Computed formation energy, minimum optical phonon frequency and maximum zone-centre phonon frequency without LO shift of crystals of space group Fm-3m

The formation energy, minimum optical phonon frequency and maximum zone-centre phonon frequency without LO shift shown here for 14 crystals of space group Fm-3m were obtained by calculation, with PBE as the method and GPAW as the program.

```
crystal    formation energy (eV/atom)  min. optical phonon at Γ (cm⁻¹)  max. phonon at Γ, no LO shift (cm⁻¹)
Sr3Cd                          -0.021                               29                                   111
Cu3Ir                           0.197                              139                                   213
W3Mo                           -0.004                              168                                   214
Cu3Ru                           0.318                              159                                   218
TaFe3                          -0.113                              202                                   241
Cs2SnCl6                       -1.582                               40                                   281
Mo3Si                          -0.061                              160                                   291
K2SnCl6                        -1.507                              -42                                   292
Cs2TaNbS6                      -0.973                             -145                                   433
Ba2TiNbO6                      -2.972                              121                                   680
SrSn2PbO6                      -1.751                             -175                                   769
SrTi2PbO6                      -2.688                             -153                                   786
TaFePb2O6                      -1.708                             -133                                   795
Sr2HfGeO6                      -2.775                              -94                                   819
```

If we compare the maximum zone-centre phonon frequency without LO shift with the formation energy, the one generally rises as the other falls, though not in every case. One exception is Cu3Ru compared with Sr3Cd. Although the maximum zone-centre phonon frequency without LO shift of Cu3Ru is higher, at 218 cm⁻¹ against 111 cm⁻¹, its formation energy of 0.318 eV/atom is higher than the -0.021 eV/atom of Sr3Cd.

If we look down the frequency column and find a negative number, we should take it as an imaginary frequency. That is the sign that the structure would not remain stable in this arrangement.